# Data set: crystals that contain arsenic and their Debye temperature, shear modulus and density

Each row of the table is one of 6 crystals that contain arsenic. The columns give Debye temperature, shear modulus and density, calculated with r2SCAN and the program VASP.

```
crystal                elastic Debye temperature (K)  shear modulus (GPa)  density (g/cm³)
In4Sb3As (P-43m)                               207.8                22.68              5.6
In2CdSnAs2P2 (Fmm2)                            267.4                30.18              5.2
Y4As2S3 (P-6m2)                                312.8                33.39              4.3
AlGaBiAs (I2_12_12_1)                          267.4                34.48              5.8
GaInCdSiAs4 (I-4)                              299.4                36.36              5.2
AlGaSbAs (Pm)                                  319.0                38.34              4.7
```

Look at the column for the density. Its largest entry, 5.8 g/cm³, is that of AlGaBiAs. Its smallest entry, 4.3 g/cm³, is that of Y4As2S3. Compare any two crystals in the table. In most cases, the one with the higher Debye temperature has the lower density. An exception to the trend: AlGaBiAs has a higher Debye temperature than In4Sb3As (267.4 K against 207.8 K), but a higher density (5.8 g/cm³ against 5.6 g/cm³). These results do not show which crystals can actually be made. Some of the crystals are known only from calculations.